Calculations with PBEsol, performed in the unnamed code, provide the density and volume per atom of 12 crystals of four elements, which are shown in the table. While the other quantities were calculated, the mean atomic mass is obtained simply from the formula.

| crystal | density (g/cm³) | volume per atom (Å³) | mean atomic mass (u) |
|---|---|---|---|
| GaInSbN (P3m1) | 6.22 | 21.39 | 80.1 |
| LiNbNCl (P-6m2) | 4.69 | 13.21 | 37.3 |
| Ti3Co3SiGe2 (P-6) | 6.99 | 13.04 | 54.9 |
| MgHfFe2Re2 (Pm) | 12.87 | 14.77 | 114.5 |
| HfZnCu2Se4 (I-42m) | 6.38 | 22.35 | 85.9 |
| Zr4Hf4C3N5 (Cm) | 10.30 | 11.94 | 74.1 |
| AlGaIn2Te4 (I222) | 6.18 | 28.10 | 104.6 |
| TaNbVC3 (C2/m) | 9.72 | 10.27 | 60.1 |
| NaTlPb2I6 (P4/mmm) | 4.87 | 47.80 | 140.3 |
| HfTa2Nb2C5 (C2/m) | 11.67 | 11.19 | 78.6 |
| SrGaGeH (P3m1) | 5.17 | 18.55 | 57.7 |
| In4As2PN (Pm) | 5.68 | 23.89 | 81.8 |

Of all the entries, TaNbVC3 shows the smallest volume per atom and NaTlPb2I6 the largest, with values of 10.27 Å³ and 47.80 Å³ respectively. As a rule, though not without exceptions, the crystals whose volume per atom is larger are also those whose mean atomic mass is higher. A case that does not fit is that of LiNbNCl and TaNbVC3. The volume per atom is 13.21 Å³ for LiNbNCl and 10.27 Å³ for TaNbVC3, and the mean atomic mass is 37.3 u and 60.1 u, so the crystal with the larger volume per atom here has the lower mean atomic mass. Grouping the table shows a difference in volume per atom: a mean of 11.13 Å³ for the 3 crystals that contain carbon, and 22.57 Å³ for the rest.